### Poisson's ratio, density of states near the Fermi level and maximum zone-centre phonon frequency without LO shift of crystals that contain cobalt

Take 11 crystals that contain cobalt. Their Poisson's ratio, density of states near the Fermi level and maximum zone-centre phonon frequency without LO shift, as listed below, were obtained from PBEsol calculations in Quantum ESPRESSO 7.5.

| crystal | Poisson's ratio | DOS within 0.2 eV of the Fermi level (states/eV per atom) | max. phonon at Γ, no LO shift (cm⁻¹) |
|---|---|---|---|
| NbCo2Cu (P4/mmm) | 0.366 | 0.65 | 249 |
| CoSiGe (half-Heusler) | 0.350 | 0.42 | 299 |
| NbCoSb (half-Heusler) | 0.330 | 1.52 | 233 |
| CoMoSi (half-Heusler) | 0.322 | 1.31 | 332 |
| CoB (CsCl type) | 0.322 | 0.41 | 370 |
| CoNiSi4 (P4/mmm) | 0.304 | 0.18 | 429 |
| Ga2CoRu (P4/mmm) | 0.299 | 0.57 | 242 |
| CoBi (NiAs type) | 0.292 | 0.88 | 224 |
| Al3Co (Cu3Au type) | 0.288 | 0.38 | 409 |
| NbCo2Ir (P4/mmm) | 0.263 | 0.78 | 243 |
| Be5Co (F-43m) | 0.151 | 0.46 | 994 |

NbCo2Cu has the highest Poisson's ratio here, 0.366. Be5Co has the lowest, 0.151. For these crystals, the Poisson's ratio and the maximum zone-centre phonon frequency without LO shift show no clear link.